Calculated values of ionisation energy, electron affinity and minimum direct gap are given for 15 films that contain oxygen. All calculations were carried out in SIESTA at the PBE+D3(BJ) level. These calculations start from structures relaxed with a different method, PBEsol.

```
crystal           crystal structure    film  ionisation energy (eV)  electron affinity (eV)  minimum direct gap (eV)
SiO2(001)                  P4_12_12  15.8 Å                   8.089                    4.08                    4.035
AlInCu2O4(10-10)              P-3m1   8.0 Å                   4.866                    4.34                    1.047
SiGeN2O(100)                   P2_1  19.2 Å                   6.740                    3.72                    3.133
ZnSnO3(001)                    C2/m  17.7 Å                   7.460                    6.12                    1.399
MgZnO2(11-20)                   R3m   4.9 Å                   5.115                    2.91                    2.353
Si3GeO8(001)                   Immm   9.1 Å                   7.463                    5.32                    2.198
MgSn2O5(001)                   Cmcm  10.2 Å                   6.381                    5.43                    1.041
ZnSb2O6(001)               P4_2/mnm   4.7 Å                   6.848                    5.86                    1.310
SnO2(0001)                   P3_121   8.3 Å                   7.224                    5.44                    1.855
LiAlO2(11-20)                  R-3m   8.4 Å                   5.850                    2.23                    3.625
Bi2SeO2(101)                 I4/mmm   3.7 Å                   4.951                    3.31                    1.923
Ba2CaB2O6(100)                 C2/m   4.2 Å                   3.193                    0.67                    2.528
CdO(10-10)                 wurtzite   6.3 Å                   5.890                    5.15                    0.738
La2S2O(010)                    Pnma   6.1 Å                   4.673                    2.64                    2.031
GeO2(100)                    rutile   6.6 Å                   8.338                    6.03                    2.322
```

Of the crystals listed, ZnSnO3(001) has the largest electron affinity, 6.12 eV, and Ba2CaB2O6(100) has the smallest electron affinity, 0.67 eV. When the crystals are compared in pairs, the one with the higher ionisation energy usually also has the larger electron affinity. This does not hold for SiO2(001) compared with MgSn2O5(001). With a higher ionisation energy, 8.089 eV versus 6.381 eV, SiO2(001) nonetheless has a smaller electron affinity, 4.08 eV versus 5.43 eV. For Si3GeO8(001) and ZnSb2O6(001), the tendency is not followed either. Si3GeO8(001) is found to have the higher ionisation energy of the two (7.463 eV and 6.848 eV, respectively), whereas the electron affinity calculated for Si3GeO8(001) (5.32 eV) is smaller than that calculated for ZnSb2O6(001) (5.86 eV). For the subset of 3 crystals that contain tin, the average electron affinity amounts to 5.66 eV, whereas the other crystals average 3.85 eV.